The following table summarizes the effective hole mass, formation energy and minimum direct gap calculated for 19 crystals that contain zinc, where every calculation used PBE in Quantum ESPRESSO.

<table>
<tr><th>crystal</th><th>structure</th><th>hole mass (mₑ)</th><th>formation energy (eV/atom)</th><th>minimum direct gap (eV)</th></tr>
<tr><td>Sc2ZnO4</td><td>spinel</td><td>1.0</td><td>-2.910</td><td>3.0</td></tr>
<tr><td>Ca8ZnCdO10</td><td>R-3m</td><td>1.2</td><td>-2.578</td><td>2.6</td></tr>
<tr><td>Mg6ZnO7</td><td>R-3m</td><td>1.7</td><td>-2.490</td><td>3.4</td></tr>
<tr><td>Mg5ZnO6</td><td>Cmmm</td><td>0.9</td><td>-2.458</td><td>3.6</td></tr>
<tr><td>Mg2ZnCdO4</td><td>P4mm</td><td>0.7</td><td>-1.834</td><td>1.8</td></tr>
<tr><td>Ba2ZnHgO4</td><td>P2</td><td>4.9</td><td>-1.729</td><td>1.7</td></tr>
<tr><td>Zn3SiO5</td><td>R3m</td><td>2.2</td><td>-1.686</td><td>1.4</td></tr>
<tr><td>MgZn6O7</td><td>Cm</td><td>0.5</td><td>-1.583</td><td>0.9</td></tr>
<tr><td>MgZn6O7</td><td>Imm2</td><td>0.5</td><td>-1.583</td><td>0.9</td></tr>
<tr><td>MgZnSe2</td><td>P3m1</td><td>0.3</td><td>-0.962</td><td>1.5</td></tr>
<tr><td>MgZn2Se3</td><td>P3m1</td><td>0.3</td><td>-0.889</td><td>1.4</td></tr>
<tr><td>MgZn2CdSe4</td><td>P-42m</td><td>0.3</td><td>-0.805</td><td>1.2</td></tr>
<tr><td>CdZnS2</td><td>P-4m2</td><td>0.3</td><td>-0.713</td><td>1.3</td></tr>
<tr><td>Mg2ZnHgTe4</td><td>R3m</td><td>0.2</td><td>-0.573</td><td>0.6</td></tr>
<tr><td>Li2Zn2AsP</td><td>R3m</td><td>0.2</td><td>-0.538</td><td>0.9</td></tr>
<tr><td>Zn4Te3Se</td><td>R3m</td><td>0.2</td><td>-0.501</td><td>0.6</td></tr>
<tr><td>Zn2SiGeN4</td><td>Pc</td><td>0.7</td><td>-0.475</td><td>2.5</td></tr>
<tr><td>Zn6HgTe7</td><td>R3m</td><td>0.2</td><td>-0.403</td><td>0.4</td></tr>
<tr><td>ZnSn3Te3Se</td><td>R3m</td><td>0.3</td><td>-0.233</td><td>0.7</td></tr>
</table>

A larger effective hole mass is mostly found in crystals whose minimum direct gap is also larger. For Mg5ZnO6 and Ba2ZnHgO4 the tendency does not hold. With 3.6 eV, the minimum direct gap of Mg5ZnO6 is larger than the 1.7 eV of Ba2ZnHgO4, yet its effective hole mass, 0.9 mₑ, is smaller than 4.9 mₑ. It should be kept in mind that calculations of this kind leave open whether every one of these crystals can be made, as some exist only on paper.